Here we compare 17 crystals of two elements. For each one the table gives the density of states near the Fermi level, density and mean nearest-neighbour distance. The values come from PW91 calculations in VASP.

```
crystal	structure	DOS within 0.2 eV of the Fermi level (states/eV per atom)	density (g/cm³)	mean nearest-neighbour distance (Å)
TaW	Cmmm	0.74	17.78	2.789
IrMo	R-3m	0.84	15.77	2.767
Ta2C	CdI2 type	0.24	14.74	2.201
Ru2W	I4/mmm	1.38	13.96	2.623
WP	NiAs type	0.39	12.13	2.473
CoRh	P-3m1	1.42	10.57	2.542
PtSn2	fluorite	0.37	10.17	2.841
RhGe	CsCl type	1.20	9.94	2.671
TiAg	P-3m1	0.90	7.34	2.840
AgSn2	fluorite	0.56	7.26	2.949
NbP	rock salt	0.77	6.22	2.548
Ti3Sn	Fm-3m	1.16	6.06	2.859
NiSi	Pnma	0.29	5.87	2.287
Al3Ni2	P-3m1	0.27	4.74	2.446
Si2Sn	P6/mmm	0.59	4.70	2.670
SnS2	fluorite	1.03	4.43	2.813
SiC	NiAs type	0.12	3.91	2.042
```

SiC shows the lowest density, 3.91 g/cm³. TaW shows the highest, 17.78 g/cm³. In this table the density of states near the Fermi level and the density show no clear relation. Group the crystals. Those that contain tungsten (3 of them) average 14.62 g/cm³ in density. The remaining ones average 7.98 g/cm³.